Below are 10 crystals of space group Cm. For each, the table gives density and mean nearest-neighbour distance, calculated with Stillinger-Weber in LAMMPS.

\begin{tabular}{lrr}
\hline
crystal & density (g/cm³) & mean nearest-neighbour distance (Å) \\
\hline
Hg2TeS & 8.020 & 2.602 \\
Zn4SeS3 & 4.368 & 2.367 \\
Cd4HgS5 & 5.407 & 2.527 \\
ZnCd5Se5S & 5.542 & 2.532 \\
Hg4Se3S & 8.132 & 2.585 \\
Cd3Te2Se & 5.848 & 2.710 \\
Zn5Cd3S8 & 4.420 & 2.378 \\
Cd7HgSe2S6 & 5.431 & 2.536 \\
Zn2TeS & 4.974 & 2.442 \\
Cd2TeS & 5.482 & 2.607 \\
\hline
\end{tabular}

Density spans from 4.368 g/cm³ for Zn4SeS3 to 8.132 g/cm³ for Hg4Se3S. So Hg4Se3S has the highest density and Zn4SeS3 the lowest density. As a rule, a larger mean nearest-neighbour distance goes with a higher density. Some crystals may not follow it. Take Cd3Te2Se and Hg4Se3S. Cd3Te2Se has the larger mean nearest-neighbour distance, 2.710 Å against 2.585 Å. But its density is lower, 5.848 g/cm³ against 8.132 g/cm³. The 4 crystals that contain mercury have a mean density of 6.747 g/cm³. The others average 5.106 g/cm³.